Calculated Poisson's ratio and minimum direct gap of 18 crystals that contain tellurium. Method rVV10, program unnamed.

```
crystal       structure  Poisson's ratio  minimum direct gap (eV)
TeH8C13            P2/c            0.374                      2.1
W4Te5S3              Cm            0.234                      1.0
TeH2C10O2F4         P-1            0.351                      2.3
Sc3BiTe2Se4          Cm            0.262                      0.9
Sc2Te2Se           R-3m            0.243                      0.9
Ge2Sn2TeSe2S         Pm            0.265                      0.7
Te2C               Pa-3            0.357                      1.2
As2TeH4C         P2_1/c            0.331                      1.1
As2Te2Se           R-3m            0.248                      0.2
AlSnTe3           P-31m            0.366                      0.4
Mo4Te7Se           P3m1            0.232                      0.5
GeTe               Pnma            0.179                      0.7
Sc4GeTe7          P-3m1            0.258                      1.0
W3Te5O               Cm            0.267                      0.8
SiSbTe3             R-3            0.279                      0.3
WTeSe            P6_3mc            0.221                      1.2
GeSnTeSe             Pm            0.290                      0.4
Bi2Te3              R3m            0.292                      0.2
```

Here, knowing Poisson's ratio says little about minimum direct gap. Of all entries, TeH8C13 has the highest Poisson's ratio and GeTe the lowest Poisson's ratio, with 0.374 and 0.179. The 4 crystals that contain carbon have a mean Poisson's ratio of 0.353, the others 0.260.